Calculated values of minimum direct gap, electron affinity and ionisation energy for films that contain gallium

We calculate the minimum direct gap, electron affinity and ionisation energy of 7 films that contain gallium with PBEsol in Quantum ESPRESSO, and the table below gives the results.

```
crystal            crystal structure                     film  minimum direct gap (eV)  electron affinity (eV)  ionisation energy (eV)
GaPO4(100)                       I-4                    9.9 Å                     3.29                    5.22                   8.506
AlGaO3(11-20)                    R3m                    7.7 Å                     2.24                    4.62                   6.787
GaAlP2(100)                   Pmn2_1                    3.8 Å                     2.14                    3.87                   5.914
Al2GaInN4(010)                    Cm                    6.5 Å                     1.61                    4.02                   5.636
AlGa3As2P2(11-20)                R3m                    9.8 Å                     1.22                    4.47                   5.217
GaAs(10-10)                        –  10 Å, As at the surface                     0.98                    3.97                   4.944
VGaS4(110)                      Cmcm                   11.3 Å                     0.72                    3.82                   4.531
```

We see electron affinity and minimum direct gap move together in most rows: a crystal with a larger electron affinity usually has a larger minimum direct gap. AlGa3As2P2(11-20) and GaAlP2(100) go against this tendency: AlGa3As2P2(11-20) has the larger electron affinity (4.47 eV against 3.87 eV), yet its minimum direct gap is smaller, 1.22 eV against 2.14 eV. With almost equal electron affinity, 3.87 eV for GaAlP2(100) and 3.82 eV for VGaS4(110), the two crystals still differ clearly in minimum direct gap (2.14 eV and 0.72 eV).